Below are the outward shift of the neighbours and maximum shift of a host atom of 7 point defects in crystals that contain boron. All values were calculated at the PBEsol level with VASP.

```
crystal	crystal structure	defect	mean outward shift of neighbours (Å)	max. shift of a host atom (Å)
AlB3P4	P-4m2	P-on-B antisite (site 2 of 2), cell of 32 atoms	0.196	0.20
MoB	Cmcm	B vacancy, cell of 27 atoms	-0.024	0.03
B2PN	R3m	B-on-P antisite, cell of 52 atoms	-0.160	0.17
Ti2SnB	P6_3/mmc	B vacancy, cell of 31 atoms	0.037	0.05
TaMnB4	R3m	Ta-on-Mn antisite, +1% biaxial strain in the (0001) plane, cell of 24 atoms	0.067	0.13
YB6	Pm-3m	Y vacancy, cell of 27 atoms	-0.009	0.01
Co23B6	Fm-3m	B vacancy, cell of 28 atoms	-0.049	0.06
```

The outward shift of the neighbours and the maximum shift of a host atom vary largely independently of each other in these data. The largest outward shift of the neighbours in the table belongs to the P-on-B antisite in AlB3P4 (0.196 Å), and the smallest to the B-on-P antisite in B2PN (−0.160 Å).